# Calculated values of c-axis Drude plasma energy, electron mean free path at 300 K, phonon-limited resistivity at 300 K and lattice parameter c across crystals of the WC type

Each row of the table corresponds to one of 10 crystals of the WC type and gives its c-axis Drude plasma energy, electron mean free path at 300 K, phonon-limited resistivity at 300 K and lattice parameter c. The values were calculated with PBEsol using the unnamed plane-wave code.

<table>
<tr><th>crystal</th><th>c-axis Drude plasma energy (eV)</th><th>electron mean free path at 300 K (nm)</th><th>resistivity from phonons at 300 K (μΩ cm)</th><th>c (Å)</th></tr>
<tr><td>LiPt</td><td>3.4</td><td>25</td><td>4</td><td>4.22</td></tr>
<tr><td>AgPt</td><td>5.6</td><td>23</td><td>4</td><td>4.73</td></tr>
<tr><td>AlNi</td><td>8.2</td><td>22</td><td>5</td><td>3.78</td></tr>
<tr><td>ZnPt</td><td>8.9</td><td>15</td><td>6</td><td>4.10</td></tr>
<tr><td>AlCu</td><td>6.3</td><td>19</td><td>8</td><td>4.03</td></tr>
<tr><td>InAg</td><td>7.4</td><td>11</td><td>11</td><td>4.53</td></tr>
<tr><td>WGe</td><td>4.6</td><td>19</td><td>13</td><td>3.58</td></tr>
<tr><td>MoGe</td><td>4.2</td><td>14</td><td>14</td><td>3.57</td></tr>
<tr><td>MoN</td><td>8.6</td><td>3</td><td>18</td><td>2.83</td></tr>
<tr><td>VSe</td><td>4.8</td><td>6</td><td>18</td><td>3.22</td></tr>
</table>

In general, the phonon-limited resistivity at 300 K runs against the lattice parameter c: where the lattice parameter c is larger, the phonon-limited resistivity at 300 K is usually lower. An example that runs the other way is InAg, whose lattice parameter c of 4.53 Å is larger than the 3.78 Å of AlNi, while its phonon-limited resistivity at 300 K, 11 μΩ cm, is higher than the 5 μΩ cm found for AlNi. Of all entries, AgPt has the largest lattice parameter c, at 4.73 Å, while MoN has the smallest lattice parameter c, at 2.83 Å.